**Calculated density and volume per atom of crystals that contain iridium**

Listed are 16 crystals that contain iridium with their density and volume per atom, as calculated with PET-OMAD-S in UPET.

```
crystal	density (g/cm³)	volume per atom (Å³)
VIrO4 (Cmmm)	8.42	10.1
Ir5B4 (P6_3/mmc)	16.89	11.0
AlCu2Ir (R3m)	11.41	12.6
IrRu (R-3m)	17.78	13.7
CoIrSi4 (P4/mmm)	7.27	13.8
NiPtIr2Si4 (Pm)	11.24	13.9
TiIrSi2 (P2_1/m)	8.83	13.9
Pd2RhIr (C2/m)	14.97	14.1
Al3Cu3Ir2 (P3m1)	9.63	14.1
AlIr (Pnma)	12.65	14.4
HfTaIr6 (Fm-3m)	21.17	14.8
Al5CuIr (P-6m2)	6.24	14.9
Al5Ir (Pmmm)	6.07	14.9
ZrIrSi (Pnma)	10.93	15.8
IrSn (NiAs type)	13.48	19.2
IrPb (P6/mmm)	15.70	21.1
```

No consistent connection between density and volume per atom appears in the table. The density of a crystal equals its mean atomic mass divided by its volume per atom. With the mass in u and the volume in Å³, multiplying by 1.6605 gives g/cm³. HfTaIr6 has the highest density in the table, at 21.17 g/cm³, and Al5Ir the lowest, at 6.07 g/cm³. The 5 crystals that contain aluminium have a mean density of 9.20 g/cm³, the others one of 13.33 g/cm³.